## Calculated mean nearest-neighbour distance and band gap of sheets that contain bromine

We calculated the mean nearest-neighbour distance and band gap of 7 sheets that contain bromine with rev-vdW-DF2, using CP2K. The results are given in the table.

\begin{tabular}{lrrr}
\hline
crystal & form & mean nearest-neighbour distance (Å) & band gap (eV) \\
\hline
NiSBr & single layer & 2.311 & 0.00 \\
InBrO & 2 layers & 2.346 & 1.99 \\
WAsBr & 2 layers & 2.612 & 0.00 \\
Mg3Br4Cl2 & single layer & 2.617 & 4.93 \\
ZrBr & single layer & 2.788 & 0.00 \\
SbSBr & single layer & 2.806 & 0.73 \\
BiSBr & single layer & 2.873 & 1.60 \\
\hline
\end{tabular}

The band gap and the mean nearest-neighbour distance show no clear relation in this table.